A table of crystals of space group C2/m that contain oxygen and their minimum direct gaps

VASP 6.6.1 was used to compute the minimum direct gaps of 10 crystals of space group C2/m that contain oxygen with PBEsol. The table collects the results. These calculations start from structures that were already relaxed with PBE. The mean atomic mass is bookkeeping. It follows from the formula of each crystal.

| crystal | mean atomic mass (u) | minimum direct gap (eV) |
|---|---|---|
| LuAlO3 | 50.0 | 4.05 |
| MgV2O6 | 24.7 | 2.56 |
| AlGaO3 | 28.9 | 3.22 |
| Cd2As2O7 | 44.2 | 1.70 |
| Sr2MgB2O6 | 28.8 | 4.43 |
| KZr2BiO6 | 52.7 | 3.09 |
| LuGaO3 | 58.5 | 3.23 |
| Mg2Ti3O8 | 24.6 | 2.58 |
| LiNbO3 | 29.6 | 3.63 |
| Pb6Te5O | 158.1 | 0.59 |

Knowing the minimum direct gap of a crystal in this table tells you little about its mean atomic mass.